# Computed band gap, electronic permittivity and Debye temperature of crystals of two elements

Calculations with PBE in VASP provided the band gap, electronic permittivity and Debye temperature of the 18 crystals of two elements collected in the following table.

```
crystal           band gap (eV)  electronic relative permittivity  elastic Debye temperature (K)
TlCl (rock salt)            2.6                              4.07                          112.7
Li3Sb (P6_3/mmc)            0.5                              8.30                          343.6
CdS (rock salt)             0.2                              9.14                          292.6
RbCl (CsCl type)            4.8                              2.59                          172.3
SrTe (rock salt)            1.8                              5.94                          203.7
CsF (rock salt)             5.3                              2.29                          162.1
Al2O3 (R-3)                 5.6                              3.15                          918.0
MgSe (rock salt)            1.8                              6.57                          381.3
ZnS (wurtzite)              2.1                              5.85                          347.7
AgCl (rock salt)            0.9                              4.95                          135.1
NaCl (rock salt)            5.0                              2.48                          306.2
BaCl2 (fluorite)            5.4                              2.87                          191.3
LiCl (wurtzite)             5.9                              2.46                          280.8
GaN (rock salt)             0.4                              8.51                          682.2
RbI (CsCl type)             3.3                              3.14                          111.4
LiF (rock salt)             8.9                              2.05                          702.3
AlN (NiAs type)             4.7                              5.33                         1071.0
TiO2 (P3_121)               3.3                              3.66                          321.1
```

A higher electronic permittivity is, for the most part, accompanied by a smaller band gap. A counterexample is provided by Al2O3 and RbCl. With an electronic permittivity of 3.15, Al2O3 exceeds the 2.59 of RbCl in this respect, yet its band gap is larger: 5.6 eV, as opposed to 4.8 eV for RbCl. The electronic permittivity ranges from 2.05 for LiF to 9.14 for CdS. Taken as a group, the 6 crystals that contain chlorine reach a mean electronic permittivity of 3.24. The mean for the rest of the table is 5.33.